**Band gap and effective hole mass in crystals that contain zirconium**

This table gives calculated band gap and effective hole mass of 11 crystals that contain zirconium. The calculations were done with LDA in VASP 6.6.1. The crystal structures had been relaxed with PBEsol before these calculations. Mean atomic masses are taken from the formulas, not from the calculations.

\begin{tabular}{lrrrr}
\hline
crystal & structure & mean atomic mass (u) & band gap (eV) & hole mass (mₑ) \\
\hline
ZrHf3Se8 & I-42m & 105 & 0.51 & 0.3 \\
ZrTiPb2O6 & P4/mmm & 65 & 1.56 & 0.4 \\
ZrSiC2 & R3m & 36 & 0.92 & 0.7 \\
ZrSi4GeN8 & Pm & 28 & 2.55 & 1.2 \\
BaSrZrTiO6 & Pmmm & 46 & 2.21 & 1.2 \\
KLaZr2O6 & Amm2 & 46 & 3.17 & 1.4 \\
ZrHfSi2O8 & Amm2 & 38 & 2.79 & 1.4 \\
BaZr2PbO6 & Amm2 & 62 & 3.37 & 1.6 \\
BaCaZr2O6 & Amm2 & 46 & 3.30 & 1.8 \\
ZrO2 & Pca2\_1 & 41 & 3.81 & 1.9 \\
ZrGeO4 & P2\_1/c & 38 & 2.53 & 1.9 \\
\hline
\end{tabular}

A mean effective hole mass of 1.4 mₑ holds for the 8 crystals that contain oxygen. The rest average 0.7 mₑ. In general, the band gap increases with the effective hole mass, though not in every case. Compare ZrGeO4 and KLaZr2O6. With 1.9 mₑ, the effective hole mass of ZrGeO4 is larger than the 1.4 mₑ of KLaZr2O6, yet its band gap, 2.53 eV, is smaller than 3.17 eV. These results do not establish that all of the crystals can be synthesized, and some exist only as calculated structures.